For 14 crystals of space group P3m1, we collect here the maximum zone-centre phonon frequency without LO shift and mean nearest-neighbour distance as calculated with PBEsol using GPAW.

```
crystal     max. phonon at Γ, no LO shift (cm⁻¹)  mean nearest-neighbour distance (Å)
Ca2SbCl                                      238                                 2.87
MgCdHgTe3                                    252                                 2.80
BaInAuAs2                                    201                                 2.77
Al2InSb3                                     319                                 2.68
HgZnTe2                                      174                                 2.68
HgPbSeS                                      204                                 2.65
HgCdSe2                                      182                                 2.64
Cd3Hg3Se5S                                   257                                 2.62
NaLi5P2                                      454                                 2.53
SiGe7                                        392                                 2.44
InBP2                                        703                                 2.12
InBPN                                        930                                 1.81
GaBPN                                        899                                 1.78
AlBPN                                        856                                 1.77
```

Looking down the table, the crystals with a larger mean nearest-neighbour distance mostly show a lower maximum zone-centre phonon frequency without LO shift. MgCdHgTe3 does not fit this tendency: its mean nearest-neighbour distance is larger than that of HgCdSe2 (2.80 Å against 2.64 Å), yet its maximum zone-centre phonon frequency without LO shift is higher (252 cm⁻¹ against 182 cm⁻¹). A similar case is Ca2SbCl compared with HgZnTe2. Although the mean nearest-neighbour distance of Ca2SbCl is larger (2.87 Å versus 2.68 Å), its maximum zone-centre phonon frequency without LO shift is higher, at 238 cm⁻¹ compared with 174 cm⁻¹.